Results for crystals that contain arsenic: mean nearest-neighbour distance and density

The 10 crystals that contain arsenic in the following table were each treated with PBE+D3(BJ) in VASP, and the table shows the calculated mean nearest-neighbour distance and density.

| crystal | structure | mean nearest-neighbour distance (Å) | density (g/cm³) |
|---|---|---|---|
| Al3B3As4P2 | Amm2 | 2.07 | 3.30 |
| Ca3AsPO7 | I4mm | 1.98 | 3.91 |
| GaSb2AsP2 | Cm | 2.48 | 4.67 |
| B2SbAs3 | P-6m2 | 2.20 | 4.91 |
| GaInAsP | P3m1 | 2.46 | 4.98 |
| SbAsS2I2 | P2_1/m | 2.61 | 5.13 |
| SbAsTe2S | C2/m | 2.69 | 5.98 |
| NbVAs2Br2 | Cm | 2.53 | 6.06 |
| Sc2Bi2As3I3 | C2/m | 2.80 | 6.37 |
| TaMoAs2I2 | Cm | 2.63 | 8.42 |

If the crystals are compared in pairs, the one with the higher density usually also has the larger mean nearest-neighbour distance. Ca3AsPO7 and Al3B3As4P2 go against this tendency. The density is higher for Ca3AsPO7 (3.91 g/cm³) than for Al3B3As4P2 (3.30 g/cm³), whereas the mean nearest-neighbour distance of Ca3AsPO7, 1.98 Å, is smaller than that of Al3B3As4P2, 2.07 Å. Of the crystals in the table, 4 contain phosphorus. Their mean density is 4.21 g/cm³, whereas that of the rest is 6.14 g/cm³. At the top of the range for density is TaMoAs2I2, with 8.42 g/cm³. At the bottom is Al3B3As4P2, with 3.30 g/cm³.